### Debye temperature, lattice parameter a and longitudinal speed of sound computed for crystals of space group P4/mmm that contain tin

Below are Debye temperature, lattice parameter a and longitudinal speed of sound of 10 crystals of space group P4/mmm that contain tin. All values were calculated in VASP with r2SCAN.

| crystal | elastic Debye temperature (K) | a (Å) | longitudinal speed of sound (km/s) |
|---|---|---|---|
| Sn3PbSe2S2 | 249 | 5.966 | 3.983 |
| Sn3PbSeS3 | 258 | 5.905 | 4.101 |
| LaPt2Sn | 160 | 4.832 | 3.361 |
| LaIn2Sn | 212 | 4.691 | 3.538 |
| Mg4GeSn | 400 | 4.641 | 5.609 |
| GeSnTe2 | 252 | 4.375 | 3.875 |
| GeSnSe2 | 287 | 4.122 | 4.287 |
| KLaSn2O6 | 540 | 4.054 | 6.836 |
| CuPd2Sn | 292 | 4.014 | 4.590 |
| GeSnS2 | 321 | 3.976 | 4.766 |

Debye temperature and longitudinal speed of sound tend to rise together. Compared with Sn3PbSe2S2, GeSnTe2 has the higher Debye temperature (252 K against 249 K), yet its longitudinal speed of sound of 3.875 km/s is lower than the 3.983 km/s of Sn3PbSe2S2. The longitudinal speed of sound ranges from 3.361 km/s for LaPt2Sn to 6.836 km/s for KLaSn2O6.